# Table of density of states near the Fermi level, mean nearest-neighbour distance and density for crystals of space group Pmm2 that contain carbon

This table contains calculated values of the density of states near the Fermi level, mean nearest-neighbour distance and density for 10 crystals of space group Pmm2 that contain carbon. The calculations were made with rev-vdW-DF2 in VASP 6.6.1. Values of the mean atomic mass derive from the formula rather than from the calculations.

| crystal | DOS within 0.2 eV of the Fermi level (states/eV per atom) | mean nearest-neighbour distance (Å) | mean atomic mass (u) | density (g/cm³) |
|---|---|---|---|---|
| TiSi3C4 | 0.17 | 1.74 | 22.5 | 3.02 |
| ZrSi3C4 | 0.17 | 1.75 | 27.9 | 3.40 |
| SiSnC2 | 0.34 | 1.86 | 42.7 | 4.77 |
| Si4GeC3 | 0.11 | 1.97 | 27.6 | 3.33 |
| GeSn3C4 | 0.29 | 2.02 | 59.6 | 6.30 |
| GePb3C4 | 0.34 | 2.06 | 92.8 | 9.03 |
| NbSiSnC | 0.63 | 2.14 | 62.9 | 6.16 |
| TiSiSnC | 0.73 | 2.14 | 51.7 | 4.94 |
| SiPb2C | 0.35 | 2.24 | 113.6 | 8.04 |
| GeSn4C3 | 0.22 | 2.25 | 72.9 | 6.37 |

A mean nearest-neighbour distance of 2.25 Å is calculated for GeSn4C3, the largest value in the table. The smallest, 1.74 Å, belongs to TiSi3C4. A tendency is seen for the mean nearest-neighbour distance to be larger in crystals whose mean atomic mass is higher. This does not hold for GePb3C4 and NbSiSnC. The mean atomic mass of GePb3C4 is higher, 92.8 u against 62.9 u, while its mean nearest-neighbour distance is smaller, 2.06 Å against 2.14 Å.